For 7 crystals that contain praseodymium, formation energy and net spin moment per atom were computed. The method was PBEsol, and the program was VASP. The table shows the results. The mean atomic mass comes from the formula, not from the calculations. Limitation: the calculations do not establish that each crystal can be made. Some are purely hypothetical.

| crystal | structure | formation energy (eV/atom) | net moment per atom (μB) | mean atomic mass (u) |
|---|---|---|---|---|
| Li2PrAl2 | P4/nmm | −0.017 | 0.5 | 42 |
| PrYO2F2 | R3m | −3.863 | 0.3 | 50 |
| LaPrCl6 | P-6 | −2.414 | 0.2 | 62 |
| Pr3BePS4 | P-43m | −1.507 | 0.7 | 66 |
| Pr2O3 | P6/mmm | −3.222 | 0.8 | 66 |
| Pr3BePSe4 | P-43m | −1.283 | 0.7 | 87 |
| PrTaTe | P4/nmm | −0.498 | 0.8 | 150 |

Where the net spin moment per atom is larger, the mean atomic mass is mostly higher too. Compare Li2PrAl2 and LaPrCl6. For Li2PrAl2, the net spin moment per atom is 0.5 μB, for LaPrCl6 it is 0.2 μB. So the net spin moment per atom of Li2PrAl2 is larger. But the mean atomic mass of Li2PrAl2, 42 u, is lower than that of LaPrCl6, 62 u.